The table below lists the electron affinity, ionisation energy and minimum direct gap of 9 films with (11-20) faces, calculated with r2SCAN+D3(BJ)-ATM in the unnamed code. Before these calculations, the structures had been relaxed with a different method, PBE.

| crystal | crystal structure | film | electron affinity (eV) | ionisation energy (eV) | minimum direct gap (eV) |
|---|---|---|---|---|---|
| MgZn3Se2S2(11-20) | P3m1 | 8.0 Å | 3.423 | 6.3 | 2.842 |
| Al2Ga3AsP4(11-20) | R3m | 3.9 Å | 3.674 | 5.9 | 2.417 |
| Ge3Sn(11-20) | R3m | 8.5 Å, H-capped | 3.748 | 4.7 | 0.979 |
| AlInAs2(11-20) | R3m | 8.4 Å | 3.884 | 5.4 | 1.595 |
| Zn2Hg3Te3Se2(11-20) | R3m | 8.9 Å | 4.286 | 5.5 | 1.173 |
| AlIn4Sb3N2(11-20) | R3m | 6.2 Å | 4.610 | 4.8 | 0.440 |
| ZnHg2SeS2(11-20) | P3m1 | 8.3 Å | 4.642 | 5.9 | 1.264 |
| Ga5As4P(11-20) | R3m | 6.0 Å | 4.730 | 5.3 | 0.878 |
| CsKPtBr3Cl3(11-20) | R3m | 7.5 Å | 4.774 | 6.9 | 2.170 |

Crystals with a higher ionisation energy mostly have a larger minimum direct gap as well. One pair that goes against it is Zn2Hg3Te3Se2(11-20) (ionisation energy 5.5 eV, minimum direct gap 1.173 eV) and AlInAs2(11-20) (ionisation energy 5.4 eV, minimum direct gap 1.595 eV). Zn2Hg3Te3Se2(11-20) has the higher ionisation energy, yet its minimum direct gap is smaller. The minimum direct gap ranges from 0.440 eV for AlIn4Sb3N2(11-20) up to 2.842 eV for MgZn3Se2S2(11-20).